Calculated volume per atom, band gap and density of crystals of space group Cmcm

You'll find 17 crystals of space group Cmcm listed below together with their volume per atom, band gap and density, each calculated with AM05 using SIESTA 5.4.2.

\begin{tabular}{lrrr}
\hline
crystal & volume per atom (Å³) & band gap (eV) & density (g/cm³) \\
\hline
CsPbI3 & 44.918 & 2.320 & 5.3 \\
TlPbI3 & 40.538 & 2.019 & 6.5 \\
InPbI3 & 40.021 & 1.783 & 5.8 \\
BaGe & 32.264 & 0.000 & 5.4 \\
CsYCdSe3 & 31.749 & 2.243 & 5.0 \\
CaBi2 & 30.545 & 0.000 & 8.3 \\
SrCuBiS3 & 22.324 & 1.555 & 5.7 \\
Si & 21.794 & 0.451 & 2.1 \\
VTe & 21.191 & 0.000 & 7.0 \\
RbBF4 & 18.241 & 7.772 & 2.6 \\
NaAuO2 & 15.523 & 0.922 & 6.7 \\
Na2SeO4 & 14.570 & 2.931 & 3.1 \\
LiTaO3 & 14.236 & 3.683 & 5.5 \\
LiTa2O5 & 14.221 & 0.000 & 6.6 \\
AgBF4 & 13.826 & 3.305 & 3.9 \\
TiCu & 13.713 & 0.000 & 6.7 \\
Na2SO4 & 12.722 & 5.048 & 2.6 \\
\hline
\end{tabular}

Although BaGe and LiTaO3 share nearly the same density, 5.4 g/cm³ against 5.5 g/cm³, the band gap of BaGe is 0.000 eV and that of LiTaO3 is 3.683 eV, a clear difference. Broadly, the higher the density, the smaller the band gap, though the rule is not strict.

LiTaO3 goes against this: its density is higher than that of Si (5.5 g/cm³ against 2.1 g/cm³), yet its band gap is larger (3.683 eV against 0.451 eV). There's a further case with TlPbI3 and BaGe. Of the two, TlPbI3 has the higher density, 6.5 g/cm³ compared with 5.4 g/cm³, but its band gap of 2.019 eV is larger than the 0.000 eV of BaGe.